Defect formation energy, outward shift of the neighbours and maximum shift of a host atom in gallium vacancies, computed values

This table holds the defect formation energy, outward shift of the neighbours and maximum shift of a host atom of 11 gallium vacancies. The numbers come from PBE+D3(BJ) calculations run in the unnamed plane-wave code.

<table>
<tr><th>crystal</th><th>crystal structure</th><th>defect</th><th>defect formation energy (eV)</th><th>mean outward shift of neighbours (Å)</th><th>max. shift of a host atom (Å)</th></tr>
<tr><td>VGaTe4</td><td>P2/m</td><td>Ga vacancy, cell of 23 atoms</td><td>0.9</td><td>-0.13</td><td>0.26</td></tr>
<tr><td>GaS</td><td>R-3m</td><td>Ga vacancy, +2.4% biaxial strain in the (0001) plane, cell of 63 atoms</td><td>1.1</td><td>-0.60</td><td>1.20</td></tr>
<tr><td>Ga3InTeSe3</td><td>P3m1</td><td>Ga vacancy (next to 1 Ga and 3 Se), −0.75% biaxial strain in the (0001) plane, cell of 31 atoms</td><td>1.4</td><td>-0.64</td><td>2.29</td></tr>
<tr><td>GaSe</td><td>P-6m2</td><td>Ga vacancy (site 2 of 2), cell of 31 atoms</td><td>1.6</td><td>-0.59</td><td>1.18</td></tr>
<tr><td>GaIn3Te2Se2</td><td>P3m1</td><td>Ga vacancy, cell of 31 atoms</td><td>2.0</td><td>-0.56</td><td>1.04</td></tr>
<tr><td>GaIn3Se4</td><td>P3m1</td><td>Ga vacancy, cell of 31 atoms</td><td>2.1</td><td>-0.52</td><td>1.17</td></tr>
<tr><td>GaIn3Se3S</td><td>P3m1</td><td>Ga vacancy, cell of 31 atoms</td><td>2.3</td><td>-0.53</td><td>1.07</td></tr>
<tr><td>Ga3InSe3S</td><td>P3m1</td><td>Ga vacancy (site 3 of 3), cell of 31 atoms</td><td>2.5</td><td>-0.45</td><td>0.86</td></tr>
<tr><td>Ga3InSe4</td><td>P2_1/m</td><td>Ga vacancy (site 2 of 3), cell of 31 atoms</td><td>2.8</td><td>-0.45</td><td>1.00</td></tr>
<tr><td>Ga8Se5S3</td><td>P3m1</td><td>Ga vacancy (site 1 of 8), cell of 47 atoms</td><td>3.3</td><td>0.01</td><td>0.62</td></tr>
<tr><td>Ga3InS4</td><td>P3m1</td><td>Ga vacancy (site 1 of 3), cell of 31 atoms</td><td>3.4</td><td>0.02</td><td>0.81</td></tr>
</table>

The Ga vacancy in VGaTe4 has the lowest defect formation energy of all entries. The Ga vacancy in Ga3InS4 has the highest defect formation energy. Compare the defect formation energy and outward shift of the neighbours columns. Mostly, where the defect formation energy is higher, the outward shift of the neighbours is larger too. The trend is not strict. For the Ga vacancy in GaIn3Te2Se2 the defect formation energy is 2.0 eV, for the Ga vacancy in VGaTe4 it is 0.9 eV. So the Ga vacancy in GaIn3Te2Se2 has the higher defect formation energy. But the outward shift of the neighbours of the Ga vacancy in GaIn3Te2Se2 (-0.56 Å) is smaller than that of the Ga vacancy in VGaTe4 (-0.13 Å). Split the table into two groups. The 3 crystals that contain tellurium have a mean defect formation energy of 1.4 eV. The rest have a mean of 2.4 eV. We treat neutral defects only. The energies assume exchange of atoms with the pure elements.